### Calculated band gap, electron affinity and ionisation energy of films with (110) faces

The following table contains calculated values of the band gap, electron affinity and ionisation energy for 10 films with (110) faces. The calculations were performed in VASP 6.6.1 with r2SCAN. Prior to these calculations, all structures were relaxed with LDA.

```
crystal,crystal structure,film,band gap (eV),electron affinity (eV),ionisation energy (eV)
CsCl(110),–,"8 Å, Cs at the surface",5.229,0.455,5.684
RbBr(110),CsCl type,22.4 Å,4.720,0.754,5.473
Ga2S3(110),Imm2,13.7 Å,2.815,3.900,6.715
CsTl2Cl3(110),–,"8 Å, Tl at the surface",2.802,3.532,6.334
TiO2(110),P4_2/mnm,12.9 Å,2.471,5.296,7.767
Pb5SeS4(110),I4/mmm,11.8 Å,1.282,3.111,4.393
AlSb(110),zinc blende,19.5 Å,0.835,4.221,5.056
InSb(110),zinc blende,11.4 Å,0.800,3.916,4.716
BP(110),–,"8 Å, P at the surface",0.743,5.107,5.850
PbSe(110),rock salt,10.7 Å,0.208,4.264,4.473
```

The data indicate that band gap and electron affinity tend to move in opposite directions. A larger band gap is mostly accompanied by a smaller electron affinity. One exception is TiO2(110), compared with InSb(110). Although the band gap of TiO2(110) is larger (2.471 eV against 0.800 eV), its electron affinity (5.296 eV) is larger than that of InSb(110) (3.916 eV). At 5.229 eV, the band gap of CsCl(110) is the largest in this set. That of PbSe(110), at 0.208 eV, is the smallest.